Listed here are 12 films that contain titanium with their mean nearest-neighbour distance and work function. The values were calculated with r2SCAN, using VASP.

| crystal | crystal structure | film | mean nearest-neighbour distance (Å) | work function (eV) |
|---|---|---|---|---|
| Ti2Cu(100) | I4/mmm | 5.8 Å | 2.679 | 3.547 |
| TiSi(010) | Cmmm | 8.3 Å | 2.630 | 3.538 |
| TiTaSi2(11-20) | R-3m | 3.6 Å | 2.440 | 4.445 |
| TiIrSi2(001) | P2_1/m | 6.0 Å | 2.392 | 4.987 |
| TiSiGe(100) | Fdd2 | 4.9 Å | 2.352 | 4.735 |
| HfTiCN(110) | P4/mmm | 4.4 Å | 2.128 | 2.749 |
| ZrTi2N3(001) | Immm | 9.2 Å | 2.100 | 3.228 |
| Ti3CN2(010) | Cmmm | 12.7 Å | 2.081 | 3.336 |
| Ti4CN3(11-20) | R-3m | 4.5 Å | 2.059 | 3.467 |
| TiTaCN(11-20) | R3m | 6.1 Å | 2.052 | 3.763 |
| Ti2NbWO8(001) | Immm | 3.4 Å | 1.924 | 4.891 |
| TiRuO4(001) | P2_1/c | 9.7 Å | 1.866 | 5.731 |

The mean nearest-neighbour distance ranges from 1.866 Å for TiRuO4(001) to 2.679 Å for Ti2Cu(100). The values give no sign of a systematic link between the work function and the mean nearest-neighbour distance.